For 19 crystals that contain lutetium, we calculated the minimum direct gaps with HSE06@PBE, using GPAW. The results are collected in the following table. The crystal structures had been relaxed with r2SCAN before these calculations. Keep in mind that the mean atomic mass comes from the chemical formula, not from the calculations.

| crystal | structure | mean atomic mass (u) | minimum direct gap (eV) |
|---|---|---|---|
| Lu2TaNbO8 | Immm | 62.6 | 4.4 |
| LuYSi2O7 | C2 | 39.3 | 6.6 |
| CsLuCdS3 | Cmcm | 86.1 | 3.7 |
| LuHf2TaO8 | I-4 | 70.1 | 6.0 |
| LuYAl2O6 | R32 | 41.4 | 7.2 |
| Lu2Si2O7 | C2/m | 47.1 | 6.6 |
| Lu2S3 | R-3c | 89.2 | 3.9 |
| CsLuS2 | R-3m | 93.0 | 3.8 |
| LuYAl2O6 | P2_1/c | 41.4 | 4.7 |
| LuInO3 | R-3 | 67.6 | 4.8 |
| LuOF | R-3m | 70.0 | 7.2 |
| CsLuC2O6 | C2/c | 42.8 | 6.7 |
| LaLuAl2O6 | I-42m | 46.4 | 5.6 |
| KLuS2 | R-3m | 69.5 | 4.3 |
| CsLuCdSe3 | Cmcm | 109.5 | 3.0 |
| LaLuS3 | C2/m | 82.0 | 3.3 |
| LaLuO3 | P2_1/m | 72.4 | 6.0 |
| La2LuAlO6 | C2/m | 57.6 | 6.2 |
| LuBO3 | R-3c | 46.8 | 7.4 |

Of all crystals here, CsLuCdSe3 comes out with the smallest minimum direct gap, 3.0 eV. At the other end is LuBO3, with 7.4 eV. The minimum direct gap and the mean atomic mass tend to move in opposite directions: where the minimum direct gap is larger, the mean atomic mass is usually lower. LuOF and LuYAl2O6 (P2_1/c) go against this tendency. With a minimum direct gap of 7.2 eV, LuOF is above LuYAl2O6 (P2_1/c) (4.7 eV), while the mean atomic mass of LuOF, 70.0 u, is higher than that of LuYAl2O6 (P2_1/c), 41.4 u. Splitting the table helps here: the 13 crystals that contain oxygen have an average minimum direct gap of 6.1 eV, the other crystals one of 3.7 eV.